# On the formation energy, mean nearest-neighbour distance and density of crystals of space group I4/mmm

The following table contains the formation energy, mean nearest-neighbour distance and density of 7 crystals of space group I4/mmm. These values were obtained by calculation with rev-vdW-DF2, run in VASP 6.6.1. Unlike the other columns, the mean atomic mass was taken from the formula rather than calculated.

| crystal | formation energy (eV/atom) | mean nearest-neighbour distance (Å) | mean atomic mass (u) | density (g/cm³) |
|---|---|---|---|---|
| PdSn2 | -0.283 | 2.8851 | 114.6 | 8.66 |
| TiAl3 | -0.409 | 2.7096 | 32.2 | 3.39 |
| LaNi2Sn2 | -0.553 | 2.6968 | 98.7 | 7.89 |
| CuPb2Cl2O2 | -1.145 | 2.4364 | 83.0 | 7.59 |
| Ta3NbC4 | -0.654 | 2.2280 | 85.5 | 12.68 |
| HgF | -1.233 | 2.1871 | 109.8 | 9.71 |
| Mg3Cu2Cl2O4 | -1.595 | 2.1528 | 30.4 | 4.02 |

On the whole, where the formation energy was higher, the mean nearest-neighbour distance was larger too. Compared with CuPb2Cl2O2, Ta3NbC4 had a higher formation energy, -0.654 eV/atom against -1.145 eV/atom, and yet a smaller mean nearest-neighbour distance, 2.2280 Å against 2.4364 Å, contrary to the tendency. No crystal in the table exceeded PdSn2 in formation energy (-0.283 eV/atom), and none fell below Mg3Cu2Cl2O4 (-1.595 eV/atom).